Using VASP 6.6.1 with optB88-vdW, I obtained the net spin moments per atom of 8 crystals that contain chromium, listed in the table below. The structures used here are those obtained from an earlier relaxation with PBEsol. I derived the mean atomic mass from the chemical formula, not from the calculations.

| crystal | structure | net moment per atom (μB) | mean atomic mass (u) |
|---|---|---|---|
| CrFeBi2 | P-3m1 | 1.08 | 131 |
| CrFeSb2 | P-3m1 | 0.63 | 88 |
| LaCrGe3 | P6_3/mmc | 0.24 | 82 |
| Cs4Cr2S5 | Cm | 0.55 | 72 |
| Zr5CrN6 | Pmmm | 0.21 | 49 |
| MnCrB2 | I-4m2 | 0.36 | 32 |
| LiNbCrO4 | P4_322 | 0.52 | 31 |
| LiCrS2 | C2/m | 0.00 | 31 |

The smallest net spin moment per atom in this set is that of LiCrS2 (0.00 μB), and the largest is that of CrFeBi2 (1.08 μB). Crystals with a higher mean atomic mass tend to have a larger net spin moment per atom as well, although the trend is not without exceptions. For Zr5CrN6 and LiNbCrO4, the trend is reversed: Zr5CrN6 has the higher mean atomic mass of the two (49 u and 31 u), but the net spin moment per atom of Zr5CrN6 (0.21 μB) is smaller than that of LiNbCrO4 (0.52 μB).